In this section I turn to 7 crystals that contain antimony. Their elastic constant C33 and maximum zone-centre phonon frequency without LO shift, as listed below, come from calculations with PET-OMat-S that I carried out in UPET.

| crystal | C33 (GPa) | max. phonon at Γ, no LO shift (cm⁻¹) |
|---|---|---|
| Al2GaSbN4 (P3m1) | 190.6 | 715.61 |
| AlIn2SbN2 (P3m1) | 99.7 | 704.76 |
| Hf4Sb4C (I4/mmm) | 114.8 | 355.82 |
| AlGa4Sb3As2 (R3m) | 104.4 | 321.25 |
| GdYSb2 (R-3m) | 81.3 | 160.15 |
| SrHfSb2 (R-3m) | 76.2 | 139.20 |
| GaAg3Au3Sb (R3m) | 81.8 | 133.76 |

The elastic constant C33 ranges from 76.2 GPa for SrHfSb2 to 190.6 GPa for Al2GaSbN4. Looking down the table, I see that the crystals with a higher elastic constant C33 mostly show a higher maximum zone-centre phonon frequency without LO shift too. I note an exception in Hf4Sb4C and AlIn2SbN2. Although Hf4Sb4C has a higher elastic constant C33 (114.8 GPa) than AlIn2SbN2 (99.7 GPa), its maximum zone-centre phonon frequency without LO shift of 355.82 cm⁻¹ is lower than the 704.76 cm⁻¹ found for AlIn2SbN2. The 3 crystals that contain aluminium have a mean elastic constant C33 of 131.6 GPa, the others one of 88.5 GPa.